## Table of formation energy, density and mean nearest-neighbour distance for crystals of space group Amm2

We ran PBEsol calculations in the unnamed plane-wave code for 16 crystals of space group Amm2 and report their formation energy, density and mean nearest-neighbour distance in the following table. Unlike the other columns, the mean atomic mass is simply worked out from the formula.

```
crystal      mean atomic mass (u)  formation energy (eV/atom)  density (g/cm³)  mean nearest-neighbour distance (Å)
InAgSn                      113.8                      -0.006             8.43                                 2.98
Y3Mg3Ag2Au                   83.6                      -0.238             6.22                                 2.87
InPdSn                      113.3                      -0.339             9.07                                 2.83
In3Ni5AgAu7                 132.8                      -0.014            14.12                                 2.64
Cu5RhMo2                     76.6                       0.240             9.98                                 2.54
Au2PbSbP                    150.8                       0.058             9.94                                 2.49
Ni3PtSi4                     60.4                      -0.556             8.30                                 2.34
AlWSeS3                      64.3                      -0.526             5.53                                 2.34
Sc3BiSe2O4                   56.6                      -2.447             6.06                                 2.29
HfTa2Nb2N5                   79.6                      -1.278            12.35                                 2.17
HfTi3CN3                     47.0                      -1.676             7.79                                 2.13
KZr2FeO6                     37.3                      -2.425             4.44                                 2.07
K2TiWO6                      40.6                      -2.443             5.48                                 1.99
SrNb6O16                     39.2                      -2.788             5.08                                 1.96
TiFeCoO5                     30.3                      -1.829             5.03                                 1.86
La2BC3                       54.1                       0.009             5.22                                 1.77
```

As a rule, the mean atomic mass tends to be higher where the formation energy is higher. Against the tendency, the mean atomic mass of La2BC3 is lower than that of HfTa2Nb2N5 (54.1 u against 79.6 u), even though La2BC3 has the higher formation energy (0.009 eV/atom against -1.278 eV/atom).

Comparing Cu5RhMo2 with In3Ni5AgAu7 gives another case of this kind. The formation energy is higher for Cu5RhMo2, 0.240 eV/atom against -0.014 eV/atom for In3Ni5AgAu7, but the mean atomic mass of Cu5RhMo2, at 76.6 u, is lower than the 132.8 u found for In3Ni5AgAu7. The mean formation energy is -2.386 eV/atom among the 5 crystals that contain oxygen and -0.393 eV/atom among all others. At the top of the range in formation energy sits Cu5RhMo2 with 0.240 eV/atom, and at the bottom SrNb6O16 with -2.788 eV/atom.